Calculated band gaps of crystals of space group R3m that contain nitrogen

The table lists the band gaps of 8 crystals of space group R3m that contain nitrogen, as calculated with HSE03 in the unnamed code. Before these calculations, the structures were relaxed with PBEsol. The mean atomic mass is not a result of the calculations, but follows directly from the formula.

```
crystal,band gap (eV),mean atomic mass (u)
Y2ScInN4,1.62,49.2
GaInAsN,0.00,68.4
Y2ScAlN4,0.99,38.2
AlGa4N5,3.11,37.6
Y2ScGaN4,1.34,43.6
Sc2AlIn2N5,2.78,41.7
InSbAsN,0.84,81.4
Sc2GaIn2N5,2.75,45.9
```

The band gap is largest for AlGa4N5, at 3.11 eV, and smallest for GaInAsN, at 0.00 eV. As a general tendency, the mean atomic mass is lower where the band gap is larger. An exception is found in Sc2GaIn2N5 and Y2ScAlN4: although the band gap of Sc2GaIn2N5 is larger (2.75 eV against 0.99 eV), its mean atomic mass is higher than that of Y2ScAlN4 (45.9 u against 38.2 u). The 3 crystals that contain aluminium have a mean band gap of 2.29 eV, while the others have a mean of 1.31 eV. For Y2ScAlN4 0.99 eV, Y2ScGaN4 1.34 eV, Y2ScInN4 1.62 eV, where one element is replaced by the next one down its group, the band gap increases at each step.